This table covers 9 crystals of space group P4mm that contain oxygen. Their mean nearest-neighbour distance and density were calculated with PET-OMat-S using UPET. The mean atomic mass is not a calculated result. It follows from the chemical formula.

```json
[
  {"crystal": "Ta3VO10", "mean atomic mass (u)": 53.8, "mean nearest-neighbour distance (Å)": 1.876, "density (g/cm³)": 4.9},
  {"crystal": "TiGeO3", "mean atomic mass (u)": 33.7, "mean nearest-neighbour distance (Å)": 1.918, "density (g/cm³)": 4.2},
  {"crystal": "LiNbO3", "mean atomic mass (u)": 29.6, "mean nearest-neighbour distance (Å)": 1.940, "density (g/cm³)": 3.7},
  {"crystal": "K2TaVO6", "mean atomic mass (u)": 40.6, "mean nearest-neighbour distance (Å)": 2.033, "density (g/cm³)": 4.5},
  {"crystal": "NaNbO3", "mean atomic mass (u)": 32.8, "mean nearest-neighbour distance (Å)": 2.043, "density (g/cm³)": 4.1},
  {"crystal": "MgCdGe2O4", "mean atomic mass (u)": 43.2, "mean nearest-neighbour distance (Å)": 2.057, "density (g/cm³)": 4.6},
  {"crystal": "CsNbO3", "mean atomic mass (u)": 54.8, "mean nearest-neighbour distance (Å)": 2.146, "density (g/cm³)": 4.8},
  {"crystal": "PbZrO3", "mean atomic mass (u)": 69.3, "mean nearest-neighbour distance (Å)": 2.148, "density (g/cm³)": 7.7},
  {"crystal": "SrHfO3", "mean atomic mass (u)": 62.8, "mean nearest-neighbour distance (Å)": 2.230, "density (g/cm³)": 7.4}
]
```

In this set the mean nearest-neighbour distance is largest for SrHfO3 (2.230 Å) and smallest for Ta3VO10 (1.876 Å). The mean atomic mass and the mean nearest-neighbour distance mostly rise together in this table. Compared with NaNbO3, Ta3VO10 has a higher mean atomic mass, 53.8 u against 32.8 u. Even so, its mean nearest-neighbour distance of 1.876 Å is smaller than that of NaNbO3, 2.043 Å.